We take 11 crystals of space group P3m1 and compare their net spin moments per atom, calculated with PW91 using SIESTA. The atoms sit where a prior PBEsol relaxation put them. No calculation is needed for the mean atomic mass, since the formula fixes it.

| crystal | net moment per atom (μB) | mean atomic mass (u) |
|---|---|---|
| FeCoPt | 1.573 | 103.3 |
| CoNiPd | 0.933 | 74.7 |
| HfCo2Cu | 0.831 | 90.0 |
| MgMnCdO3 | 0.818 | 39.9 |
| NbCo2Cu | 0.759 | 68.6 |
| TaCo2Cu | 0.736 | 90.6 |
| CoCuPt | 0.648 | 105.9 |
| VFeC | 0.397 | 39.6 |
| AlCoPt | 0.252 | 93.7 |
| Zr3CrMo2N6 | 0.187 | 50.1 |
| Hf3CrMo2N6 | 0.181 | 72.0 |

FeCoPt has the largest net spin moment per atom in the table, 1.573 μB, while Hf3CrMo2N6 has the smallest, 0.181 μB. In this table, mean atomic mass and net spin moment per atom show no clear relation. Split the table: the 7 crystals that contain cobalt average 0.819 μB in net spin moment per atom, the remaining ones 0.396 μB. Calculations of this kind cannot show whether each of these crystals can be made, and some of them exist only on paper.